Crystals of space group P-4m2, computed elastic constant C33, elastic constant C12, Poisson's ratio and shear modulus

This entry records calculated elastic constant C33, elastic constant C12, Poisson's ratio and shear modulus for 10 crystals of space group P-4m2. All values were obtained with PET-OMAD-S as implemented in UPET 0.3.1.

```
crystal,C33 (GPa),C12 (GPa),Poisson's ratio,shear modulus (GPa)
SiPb3,45,25.16,0.3619,11
MgCd3Te4,48,23.63,0.3570,12
In3CuSb2Se2,54,28.98,0.3355,18
Na2InCuP2,71,32.86,0.2900,22
Zn4Te3Se,70,22.67,0.2985,24
Na2LiInP2,76,11.01,0.2395,25
GaIn3As2N2,115,55.25,0.3444,30
Al4SbP2N,105,76.15,0.3226,36
Ga4SbP2N,119,58.22,0.3007,39
Hf3WO8,293,221.24,0.2904,96
```

The highest shear modulus in the table belongs to Hf3WO8, at 96 GPa. The lowest belongs to SiPb3, at 11 GPa. There is a general tendency for the elastic constant C33 to be higher in crystals whose shear modulus is higher. Zn4Te3Se and Na2InCuP2 run against this tendency. Zn4Te3Se has the higher shear modulus of the two (24 GPa against 22 GPa), yet its elastic constant C33 is lower (70 GPa against 71 GPa).